Calculated mean nearest-neighbour distance and formation energy of crystals that contain titanium

For this exercise I calculated the mean nearest-neighbour distance and formation energy of 10 crystals that contain titanium with r2SCAN, running VASP, and collected the results in the table below.

\begin{tabular}{lrr}
\hline
crystal & mean nearest-neighbour distance (Å) & formation energy (eV/atom) \\
\hline
TiHg (P4/nmm) & 2.8562 & -0.0288 \\
TiW7 (P2/m) & 2.7304 & -0.0495 \\
Ti2CuRu (P4/mmm) & 2.6525 & -0.4309 \\
TiNiGePb (Pmn2\_1) & 2.5678 & -0.2433 \\
Ti3V2Ge3 (P6\_3/mcm) & 2.5517 & -0.6735 \\
HfTiWSi6 (P2) & 2.5486 & -0.4151 \\
ZrHf2TiN4 (C2/m) & 2.2044 & -1.9702 \\
TiNbC2 (Imma) & 2.1976 & -0.9056 \\
Sc2TiBiO6 (R3) & 2.0440 & -2.9991 \\
Ti2SiGeO8 (I-4) & 1.7607 & -2.7675 \\
\hline
\end{tabular}

I see a tendency for mean nearest-neighbour distance and formation energy to go up together, with some exceptions. Not every pair fits. The formation energy of Ti2CuRu is lower than that of TiNiGePb (-0.4309 eV/atom against -0.2433 eV/atom), although the mean nearest-neighbour distance of Ti2CuRu is larger (2.6525 Å against 2.5678 Å). Of all entries, TiHg has the highest formation energy, at -0.0288 eV/atom, and Sc2TiBiO6 the lowest, at -2.9991 eV/atom.

Whether all of these crystals can be made is not something these calculations show. Some of them exist only on paper.